Films with (110) faces that contain sulfur: surface energy and electron affinity

The table below lists the surface energy and electron affinity of 18 films with (110) faces that contain sulfur. I calculate all values with PBE in GPAW.

```json
[
  {"crystal": "BaS(110)", "crystal structure": "rock salt", "film": "9.1 Å", "surface energy (J/m²)": 0.62, "electron affinity (eV)": 1.727},
  {"crystal": "Mg2SO(110)", "crystal structure": "P4/mmm", "film": "9.7 Å", "surface energy (J/m²)": 0.08, "electron affinity (eV)": 2.613},
  {"crystal": "PbS(110)", "crystal structure": "rock salt", "film": "4.3 Å", "surface energy (J/m²)": 0.16, "electron affinity (eV)": 3.066},
  {"crystal": "NaS2(110)", "crystal structure": "I-42d", "film": "6.9 Å", "surface energy (J/m²)": 0.23, "electron affinity (eV)": 3.373},
  {"crystal": "PbSnS2(110)", "crystal structure": "Pmc2_1", "film": "11.9 Å", "surface energy (J/m²)": 0.22, "electron affinity (eV)": 3.434},
  {"crystal": "MgSnPb4S6(110)", "crystal structure": "P2/m", "film": "3.6 Å", "surface energy (J/m²)": 0.38, "electron affinity (eV)": 3.563},
  {"crystal": "Li3PSe2S2(110)", "crystal structure": "Fmm2", "film": "8.7 Å", "surface energy (J/m²)": 0.25, "electron affinity (eV)": 3.610},
  {"crystal": "BeS(110)", "crystal structure": "zinc blende", "film": "15.5 Å", "surface energy (J/m²)": 0.62, "electron affinity (eV)": 3.677},
  {"crystal": "AgGaS2(110)", "crystal structure": "I-42d", "film": "6.1 Å", "surface energy (J/m²)": 0.36, "electron affinity (eV)": 4.120},
  {"crystal": "AgPS3(110)", "crystal structure": "C2/m", "film": "5.7 Å", "surface energy (J/m²)": 0.04, "electron affinity (eV)": 4.153},
  {"crystal": "Cd3Se2S(110)", "crystal structure": "Cmc2_1", "film": "8.5 Å", "surface energy (J/m²)": 0.26, "electron affinity (eV)": 4.327},
  {"crystal": "ReMoTe2S2(110)", "crystal structure": "Imm2", "film": "10.2 Å", "surface energy (J/m²)": 0.41, "electron affinity (eV)": 4.424},
  {"crystal": "SnS2(110)", "crystal structure": "Fd-3m", "film": "5.3 Å", "surface energy (J/m²)": 0.37, "electron affinity (eV)": 4.559},
  {"crystal": "AlCuS2(110)", "crystal structure": "I-42d", "film": "5.7 Å", "surface energy (J/m²)": 0.46, "electron affinity (eV)": 4.571},
  {"crystal": "HfSnS4(110)", "crystal structure": "I4_1/a", "film": "4.4 Å", "surface energy (J/m²)": 0.14, "electron affinity (eV)": 4.697},
  {"crystal": "Sn2TeS3(110)", "crystal structure": "Imm2", "film": "5.4 Å", "surface energy (J/m²)": 0.21, "electron affinity (eV)": 4.831},
  {"crystal": "CdHgS2(110)", "crystal structure": "Pmn2_1", "film": "14.6 Å", "surface energy (J/m²)": 0.24, "electron affinity (eV)": 4.923},
  {"crystal": "CrS2(110)", "crystal structure": "I-42d", "film": "5.4 Å", "surface energy (J/m²)": 0.14, "electron affinity (eV)": 5.723}
]
```

AgGaS2(110) has a surface energy of 0.36 J/m² and AgPS3(110) one of 0.04 J/m², although their electron affinity is almost the same (4.120 eV and 4.153 eV). Between the electron affinity and the surface energy, this table shows no clear relation.